The following table collects minimum direct gap, ionisation energy and electron affinity for 10 sheets that contain selenium. These are calculated values, obtained with r2SCAN+D3(BJ) using GPAW. The crystal structures were relaxed beforehand with PBE+D3(BJ), a different method from the one used for these values.

```
crystal	form	minimum direct gap (eV)	ionisation energy (eV)	electron affinity (eV)
GeSnSe4	4 layers	0.48	5.98	5.739
GeSnSe2S2	3 layers	0.58	6.01	5.597
SnSe2	2 layers	1.18	6.23	5.339
Sb2Se3	single layer	1.03	5.57	4.739
Bi2TeSe2	2 layers	0.98	5.68	4.702
BiSbTeSe2	parallel, Se over Te	0.79	5.42	4.628
InSe	2 layers	1.47	5.91	4.485
HgSnSe2	single layer	1.74	5.82	4.201
Al2SeS	2 layers	2.92	6.09	4.019
GaSe	turned 180°, Se over a hollow	1.98	5.71	3.761
```

The minimum direct gap ranges from 0.48 eV for GeSnSe4 to 2.92 eV for Al2SeS. There is a tendency in the table for the minimum direct gap to be smaller where the electron affinity is larger. SnSe2 and BiSbTeSe2 are one example that goes against this tendency. SnSe2 has the larger electron affinity (5.339 eV against 4.628 eV), but its minimum direct gap is larger: 1.18 eV against 0.79 eV.